# A table of point defects in crystals that contain hafnium with density of states near the Fermi level and outward shift of the neighbours

We ran PBE in GPAW 26.7.0 on 9 point defects in crystals that contain hafnium. What came out is the density of states near the Fermi level and outward shift of the neighbours you see in the table.

```
crystal,crystal structure,defect,DOS within 0.4 eV of the Fermi level (states/eV per atom),mean outward shift of neighbours (Å)
Hf2S,P6_3/mmc,"S vacancy, cell of 23 atoms",0.48,-0.08
Hf2TiC3,P-3m1,"Ti-on-Hf antisite, cell of 24 atoms",0.16,-0.04
HfFe2,cubic Laves,"Hf vacancy, cell of 23 atoms",0.89,-0.04
HfTiC2,R-3m,"C vacancy, cell of 27 atoms",0.21,0.09
Hf5Ga3,P6_3/mcm,"Hf-on-Ga antisite, cell of 32 atoms",0.78,0.02
HfNbC2,Pmmn,"Hf vacancy, cell of 31 atoms",0.27,0.06
Hf2Ga,I4/mcm,"Ga-on-Hf antisite, cell of 24 atoms",0.86,0.02
ZrHfMo4,F-43m,"Mo-on-Hf antisite, cell of 24 atoms",0.69,-0.01
HfMnBe24,C2/m,"Be vacancy (site 1 of 10), cell of 25 atoms",0.25,-0.02
```

The outward shift of the neighbours runs from −0.08 Å for the S vacancy in Hf2S up to 0.09 Å for the C vacancy in HfTiC2. Sort by the outward shift of the neighbours and look at the density of states near the Fermi level. It jumps around. No clear relation. There are 3 crystals here that contain carbon. On average their outward shift of the neighbours is 0.04 Å, against −0.02 Å for the remaining ones.